The table below lists the outward shift of the neighbours and defect formation energy of 10 point defects in crystals that contain nitrogen, calculated with SevenNet-0 in SevenNet 0.13.0.

```json
[
  {"crystal": "H4NF", "crystal structure": "P6_3mc", "defect": "H vacancy (site 1 of 2), cell of 35 atoms", "mean outward shift of neighbours (Å)": 0.56, "defect formation energy (eV)": 3.0},
  {"crystal": "GaB5PN5", "crystal structure": "P3m1", "defect": "B vacancy (site 2 of 5), cell of 47 atoms", "mean outward shift of neighbours (Å)": 0.17, "defect formation energy (eV)": 4.1},
  {"crystal": "ScAlN2", "crystal structure": "Pna2_1", "defect": "N vacancy (site 1 of 2), cell of 31 atoms", "mean outward shift of neighbours (Å)": 0.11, "defect formation energy (eV)": 4.5},
  {"crystal": "Sn3N4", "crystal structure": "Fd-3m", "defect": "Sn vacancy (6-fold site), cell of 27 atoms", "mean outward shift of neighbours (Å)": 0.10, "defect formation energy (eV)": 7.3},
  {"crystal": "ZrHfCN", "crystal structure": "P3m1", "defect": "C vacancy, cell of 35 atoms", "mean outward shift of neighbours (Å)": 0.06, "defect formation energy (eV)": 1.6},
  {"crystal": "Sc5In2N7", "crystal structure": "C2/m", "defect": "N vacancy (next to 1 In and 5 Sc), cell of 41 atoms", "mean outward shift of neighbours (Å)": 0.05, "defect formation energy (eV)": 3.4},
  {"crystal": "Nb3Mo5N8", "crystal structure": "Pmm2", "defect": "Mo vacancy (site 4 of 4), cell of 31 atoms", "mean outward shift of neighbours (Å)": 0.03, "defect formation energy (eV)": 0.9},
  {"crystal": "Al3In2N5", "crystal structure": "R-3m", "defect": "N vacancy (site 1 of 3), cell of 39 atoms", "mean outward shift of neighbours (Å)": 0.03, "defect formation energy (eV)": 2.3},
  {"crystal": "WMoN2", "crystal structure": "Pmc2_1", "defect": "N vacancy (next to 4 Mo and 2 W), cell of 31 atoms", "mean outward shift of neighbours (Å)": 0.02, "defect formation energy (eV)": 1.5},
  {"crystal": "Hf4TiC2N3", "crystal structure": "R3m", "defect": "Ti-on-Hf antisite (site 1 of 4), cell of 30 atoms", "mean outward shift of neighbours (Å)": -0.03, "defect formation energy (eV)": 0.3}
]
```

Where defect formation energy is higher, outward shift of the neighbours is usually larger too. Against the tendency, the Sn vacancy in Sn3N4 shows a higher defect formation energy than the H vacancy in H4NF (7.3 eV vs. 3.0 eV), while its outward shift of the neighbours is smaller (0.10 Å vs. 0.56 Å). Defect formation energy ranges from 0.3 eV for the Ti-on-Hf antisite in Hf4TiC2N3 up to 7.3 eV for the Sn vacancy in Sn3N4.